### Crystals with the cubic perovskite structure that contain fluorine: formation energy and Debye temperature

For 15 crystals with the cubic perovskite structure that contain fluorine, the following table gives the formation energy and Debye temperature as calculated with PBEsol in GPAW 26.7.0.

```
crystal  formation energy (eV/atom)  elastic Debye temperature (K)
KMgF3                        -3.289                            548
RbMgF3                       -3.260                            469
KNiF3                        -2.168                            457
KCoF3                        -2.123                            403
MgAgF3                       -2.420                            399
CsMgF3                       -3.201                            395
KFeF3                        -2.248                            391
KMnF3                        -2.458                            389
RbMnF3                       -2.467                            356
CsCaF3                       -3.472                            333
CsMnF3                       -2.459                            326
KCdF3                        -2.394                            301
NaCdF3                       -2.217                            286
CsCdF3                       -2.442                            277
KPbF3                        -2.387                            214
```

The Debye temperature ranges from 214 K for KPbF3 to 548 K for KMgF3. The table shows no clear relation between the Debye temperature and the formation energy.